Table of minimum direct gap, electron affinity and ionisation energy for films with (11-20) faces

This table contains 6 films with (11-20) faces together with their minimum direct gap, electron affinity and ionisation energy. None of the values were taken from elsewhere, since I calculated all of them with PBE in GPAW with local orbitals. All structures were taken from an earlier relaxation with r2SCAN.

```json
[
  {"crystal": "Ba2PCl(11-20)", "crystal structure": "R-3m", "film": "9.2 Å", "minimum direct gap (eV)": 1.2, "electron affinity (eV)": 1.786, "ionisation energy (eV)": 2.99},
  {"crystal": "Si3Ge(11-20)", "crystal structure": "R3m", "film": "15.5 Å, H-capped", "minimum direct gap (eV)": 0.9, "electron affinity (eV)": 3.518, "ionisation energy (eV)": 4.43},
  {"crystal": "ZnCd2TeSe2(11-20)", "crystal structure": "P3m1", "film": "4.4 Å", "minimum direct gap (eV)": 2.2, "electron affinity (eV)": 3.361, "ionisation energy (eV)": 5.58},
  {"crystal": "CaCd2P2(11-20)", "crystal structure": "P-3m1", "film": "8.6 Å", "minimum direct gap (eV)": 0.8, "electron affinity (eV)": 3.595, "ionisation energy (eV)": 4.35},
  {"crystal": "SrGaSiH(11-20)", "crystal structure": "P3m1", "film": "4.2 Å", "minimum direct gap (eV)": 1.1, "electron affinity (eV)": 3.144, "ionisation energy (eV)": 3.85},
  {"crystal": "MgGeN2(11-20)", "crystal structure": "R3m", "film": "9.6 Å", "minimum direct gap (eV)": 0.7, "electron affinity (eV)": 4.143, "ionisation energy (eV)": 4.88}
]
```

I found the largest minimum direct gap for ZnCd2TeSe2(11-20), at 2.2 eV, while the smallest belongs to MgGeN2(11-20), at 0.7 eV. The electron affinity and the minimum direct gap mostly move in opposite directions: when the electron affinity is larger, the minimum direct gap is usually smaller. An example that breaks the pattern is ZnCd2TeSe2(11-20) compared with Ba2PCl(11-20). Its electron affinity (3.361 eV) is larger than that of Ba2PCl(11-20) (1.786 eV), and still its minimum direct gap (2.2 eV) is larger than the 1.2 eV of Ba2PCl(11-20).